## Crystals of three elements: net spin moment per atom and volume per atom

This memo covers 6 crystals of three elements. Their net spin moment per atom and volume per atom were calculated with SIESTA 5.4.2 using PBEsol, and the results are tabulated below.

```
crystal    structure  net moment per atom (μB)  volume per atom (Å³)
Cr2CuS4       spinel                      0.72                16.338
Fe2Co3Ni3       P4mm                      1.48                10.613
FeCu5Sn6         R-3                      0.14                18.161
Ni2PdPt         C2/m                      0.51                12.848
MnFe2Co         Pmmm                      2.00                10.954
SrMnO3      P6_3/mmc                      0.60                11.567
```

The largest volume per atom belongs to FeCu5Sn6 (18.161 Å³) and the smallest to Fe2Co3Ni3 (10.613 Å³). Crystals whose net spin moment per atom is larger mostly show a smaller volume per atom. Cr2CuS4 and Ni2PdPt are an exception: the net spin moment per atom of Cr2CuS4 is larger (0.72 μB against 0.51 μB), but its volume per atom of 16.338 Å³ is larger than that of Ni2PdPt (12.848 Å³).